For 12 crystals of three elements, the table gives the densities as calculated with r2SCAN in GPAW 26.7.0. Unlike the other columns, the mean atomic mass is not calculated but taken from the formula.

| crystal | structure | density (g/cm³) | mean atomic mass (u) |
|---|---|---|---|
| SrAgBi | P6_3/mmc | 7.388 | 134.82 |
| MnPtSb | P4_2/mmc | 10.003 | 123.93 |
| TaNbRh6 | P4/mmm | 12.669 | 111.41 |
| SnPb4S5 | Immm | 7.031 | 110.78 |
| Ta3AlC2 | P6_3/mmc | 12.423 | 98.98 |
| Ta5WC6 | C2/m | 14.620 | 96.72 |
| Zr5AlSn3 | P6_3/mcm | 7.212 | 93.25 |
| NiPtSi2 | P4mm | 9.806 | 77.49 |
| ZnCuP | half-Heusler | 5.937 | 53.30 |
| Ti2AlCu | Cmmm | 5.128 | 46.57 |
| Ti3Be2Ga | P-3m1 | 4.682 | 38.56 |
| Li2AlAg | F-43m | 3.979 | 37.18 |

Of all the crystals listed, Ta5WC6 has the highest density (14.620 g/cm³) and Li2AlAg the lowest (3.979 g/cm³). On the whole, the density is higher where the mean atomic mass is higher. SrAgBi goes against this tendency. Its mean atomic mass is higher than that of Ta5WC6 (134.82 u against 96.72 u), yet its density, 7.388 g/cm³, is lower than the 14.620 g/cm³ of Ta5WC6. Why is SrAgBi the less dense crystal when its atoms are heavier than those of Ta5WC6? The volume per atom decides it. It is 30.3 Å³ for SrAgBi and 11.0 Å³ for Ta5WC6, and since density is mean atomic mass over volume per atom, the larger volume wins. Similar mean atomic mass does not mean similar density. For TaNbRh6 and SnPb4S5 the mean atomic mass is 111.41 u and 110.78 u, the density 12.669 g/cm³ and 7.031 g/cm³.